## Films that contain oxygen: mean nearest-neighbour distance, band gap and surface energy

We calculated mean nearest-neighbour distance, band gap and surface energy for 7 films that contain oxygen with PBE+D4. CP2K 2026.2 was used for all runs. The results are listed below.

| crystal | crystal structure | film | mean nearest-neighbour distance (Å) | band gap (eV) | surface energy (J/m²) |
|---|---|---|---|---|---|
| Bi2TeO2(101) | I4/mmm | 3.8 Å | 2.355 | 0.97 | 0.658 |
| Bi2SeO2(101) | I4/mmm | 11.2 Å | 2.381 | 1.37 | 0.713 |
| SiO2(001) | rutile | 6.7 Å | 1.710 | 2.33 | 3.228 |
| MgO(11-20) | P6_3/mmc | 5.2 Å | 2.001 | 2.86 | 1.328 |
| KBrO3(11-20) | R3m | 11.8 Å | 1.925 | 3.71 | 0.234 |
| CaSO4(110) | F-43m | 9.0 Å | 1.605 | 3.92 | 0.428 |
| Al2O3(0001) | R-3c | 6.5 Å | 1.782 | 5.26 | 1.958 |

Bi2SeO2(101) and CaSO4(110) mark the two ends of the mean nearest-neighbour distance range. The value is 2.381 Å for Bi2SeO2(101) and 1.605 Å for CaSO4(110). The mean nearest-neighbour distance and the band gap tend to move in opposite directions in this table. KBrO3(11-20) and SiO2(001) go against this tendency. KBrO3(11-20) has the larger mean nearest-neighbour distance of the two (1.925 Å against 1.710 Å). Yet its band gap is larger: 3.71 eV against 2.33 eV.